### Mean nearest-neighbour distance and Poisson's ratio, computed for crystals of space group I4/mmm

Values of mean nearest-neighbour distance and Poisson's ratio for 9 crystals of space group I4/mmm are given below. They were computed with the unnamed code using LDA.

| crystal | mean nearest-neighbour distance (Å) | Poisson's ratio |
|---|---|---|
| Ba2SrCaTi4O12 | 2.087 | 0.258 |
| WGe2 | 2.655 | 0.198 |
| Sn2Pb2Se3S | 2.935 | 0.269 |
| AlFe7 | 2.374 | 0.297 |
| Hf4CN2 | 2.210 | 0.272 |
| WSi2 | 2.578 | 0.166 |
| KNaGa3 | 2.762 | 0.295 |
| Hg3TeS2 | 2.645 | 0.355 |
| Cr2Pd5Pt | 2.685 | 0.312 |

The largest mean nearest-neighbour distance in the table is that of Sn2Pb2Se3S (2.935 Å), the smallest that of Ba2SrCaTi4O12 (2.087 Å). There is no evident relation between mean nearest-neighbour distance and Poisson's ratio among these crystals. Similar mean nearest-neighbour distance does not imply similar Poisson's ratio: WGe2 has 2.655 Å and 0.198, Cr2Pd5Pt has 2.685 Å and 0.312.